**The maximum atomic spin moment and band gap on the k-point mesh of crystals of space group R-3m**

For 11 crystals of space group R-3m we have calculated the maximum atomic spin moment and band gap on the k-point mesh with PBE+U, using VASP 6.6.1, and the results are collected in the following table. Zero stands for any gap under 0.1 eV. Unlike the other columns, the mean atomic mass is not calculated but simply read off from the formula.

| crystal | max. spin moment of an atom (μB) | mean atomic mass (u) | gap on the k-point mesh (eV) |
|---|---|---|---|
| Li2Mn3NiO8 | 3.2 | 26 | 1.32 |
| Na3MnCo3O8 | 3.1 | 29 | 1.84 |
| Gd2Ga2Rh15C3 | 6.9 | 92 | 0.00 |
| GdZn2Al | 7.0 | 79 | 0.00 |
| MnNi3Cu4O8 | 4.3 | 38 | 0.00 |
| K2NiSe2O6 | 1.8 | 36 | 4.20 |
| Rb2MnNi3F12 | 3.1 | 35 | 0.76 |
| Zn2Fe3NiO8 | 4.3 | 35 | 0.00 |
| Cs2MnSe2O6 | 4.7 | 52 | 3.81 |
| Mn2Cr3FeO8 | 4.5 | 32 | 2.22 |
| Eu2Zn15Ge2 | 6.7 | 75 | 0.00 |

The maximum atomic spin moment is largest for GdZn2Al, where it reaches 7.0 μB, and smallest for K2NiSe2O6, where it comes to 1.8 μB. In most cases, a crystal with a higher mean atomic mass also has a larger maximum atomic spin moment, though this should be read as a tendency rather than a strict rule. The tendency does not hold for K2NiSe2O6 and Li2Mn3NiO8. With a higher mean atomic mass (36 u against 26 u), K2NiSe2O6 still has a smaller maximum atomic spin moment (1.8 μB against 3.2 μB). Among the crystals, 7 contain oxygen. Their maximum atomic spin moment averages 3.7 μB, and that of the others averages 5.9 μB.

Calculations of this type leave open whether all the crystals listed can be made, and some of them have so far existed only on paper.